Results for sheets that contain vanadium: density of states near the Fermi level, work function, net spin moment per atom and layer spacing

Below are 13 sheets that contain vanadium with their density of states near the Fermi level, work function, net spin moment per atom and layer spacing. All values come from PBE+D3(BJ) calculations run in GPAW.

```
crystal,form,DOS within 0.2 eV of the Fermi level (states/eV per atom),work function (eV),net moment per atom (μB),layer spacing (Å)
VS2,"turned 180°, S over a hollow",0.37,5.99,0.29,5.69
VSnS4,2 layers,0.37,5.98,0.13,5.51
Hf2VS6,2 layers,0.46,5.91,0.11,5.70
VCl3,2 layers,0.96,5.87,0.50,5.81
TiVS4,2 layers,0.56,5.64,0.08,5.59
HfVSe4,2 layers,0.44,5.37,0.19,5.98
VSbSe4,2 layers,0.49,5.31,0.06,5.69
VPt3Se8,2 layers,0.34,5.20,0.13,5.06
HfTaVSe6,2 layers,0.45,5.09,0.20,6.05
VSe2,3 layers,0.65,5.01,0.14,6.00
VPtTe2Se2,2 layers,0.52,4.59,0.14,5.89
VTe2,"parallel, Te over V",0.64,4.55,0.25,6.72
TaVTe4,2 layers,0.53,4.50,0.24,6.56
```

At the two ends of the layer spacing range are VTe2, with 6.72 Å, and VPt3Se8, with 5.06 Å. There is a general tendency for the work function to be smaller in crystals where the layer spacing is larger. Hf2VS6 goes against this tendency. Its layer spacing is larger than that of VPt3Se8 (5.70 Å against 5.06 Å), yet its work function is larger (5.91 eV against 5.20 eV). Averaged over the 3 crystals that contain tellurium, the layer spacing is 6.39 Å. For the rest it is 5.71 Å.